For 10 films that contain phosphorus, the table gives the minimum direct gap and electron affinity. These are calculated values, obtained with LDA in Quantum ESPRESSO. We did not relax the structures with the same method: that step had already been done with PBE.

| crystal | crystal structure | film | minimum direct gap (eV) | electron affinity (eV) |
|---|---|---|---|---|
| Al5SbAs3P(11-20) | R3m | 8.2 Å | 1.236 | 4.45 |
| In2PN(11-20) | P3m1 | 5.8 Å | 0.580 | 4.96 |
| InBP2(11-20) | R3m | 7.4 Å | 0.689 | 4.67 |
| Al3PN2(110) | Cmc2_1 | 15.1 Å | 2.542 | 3.62 |
| AlB2P3(110) | Cmc2_1 | 10.3 Å | 1.584 | 4.36 |
| Ge15P2N18(0001) | – | 8 Å, P at the surface | 0.919 | 5.08 |
| AlInAsP(11-20) | P3m1 | 10.3 Å | 1.148 | 4.29 |
| In3As2P(11-20) | P3m1 | 8.6 Å | 0.798 | 4.40 |
| InP(110) | zinc blende | 12.6 Å | 0.838 | 4.52 |
| Al4SbAsP2(11-20) | R3m | 10.1 Å | 0.827 | 4.76 |

If we compare two crystals, the one with the larger electron affinity will in most cases have the smaller minimum direct gap. Ge15P2N18(0001) and InBP2(11-20) go against the tendency. Although the electron affinity of Ge15P2N18(0001) is larger (5.08 eV versus 4.67 eV), its minimum direct gap is larger than that of InBP2(11-20) (0.919 eV versus 0.689 eV). Of all the crystals in the table, Al3PN2(110) has the largest minimum direct gap, 2.542 eV, and In2PN(11-20) the smallest, 0.580 eV.